This entry records calculated electron affinity, minimum direct gap and ionisation energy for 12 films with (110) faces. All values were obtained with LDA as implemented in SIESTA. The structures used here are those obtained from a relaxation with PBE.

| crystal | crystal structure | film | electron affinity (eV) | minimum direct gap (eV) | ionisation energy (eV) |
|---|---|---|---|---|---|
| ScAlN2(110) | P4/mmm | 4.3 Å | 2.6 | 1.174 | 3.766 |
| Sc3InN4(110) | P4/mmm | 6.8 Å | 3.1 | 1.042 | 4.110 |
| Sc2InN3(110) | I4/mmm | 9.2 Å | 3.3 | 1.010 | 4.279 |
| GeSn(110) | zinc blende | 11.0 Å, H-capped | 4.3 | 0.245 | 4.501 |
| Si(110) | Ia-3 | 9.4 Å, H-capped | 4.1 | 0.520 | 4.657 |
| MgO(110) | – | 14 Å, Mg at the surface | 2.6 | 2.114 | 4.689 |
| GaSb(110) | zinc blende | 4.4 Å | 4.0 | 1.348 | 4.937 |
| SiC(110) | zinc blende | 15.5 Å, H-capped | 3.5 | 1.656 | 5.184 |
| MgSnAs2(110) | I-42d | 4.3 Å | 4.4 | 1.214 | 5.551 |
| GeSe2(110) | I-42d | 8.6 Å | 4.7 | 1.435 | 6.078 |
| ZrHfO4(110) | I4_1/a | 3.6 Å | 2.9 | 3.688 | 6.501 |
| In2Ge2O7(110) | C2/m | 10.6 Å | 6.3 | 1.443 | 7.566 |

There is a general tendency for the ionisation energy to be higher in crystals whose minimum direct gap is larger. ScAlN2(110) and GeSn(110) run against this tendency. ScAlN2(110) has the larger minimum direct gap of the two (1.174 eV against 0.245 eV), yet its ionisation energy is lower (3.766 eV against 4.501 eV).

The same departure is seen for MgO(110) relative to MgSnAs2(110). Although MgO(110) has the larger minimum direct gap (2.114 eV against 1.214 eV for MgSnAs2(110)), its ionisation energy, 4.689 eV, is lower than that of MgSnAs2(110), which is 5.551 eV. The 3 crystals that contain oxygen have a mean ionisation energy of 6.252 eV, the remaining ones a mean of 4.785 eV. The highest ionisation energy in the table belongs to In2Ge2O7(110), at 7.566 eV. The lowest belongs to ScAlN2(110), at 3.766 eV.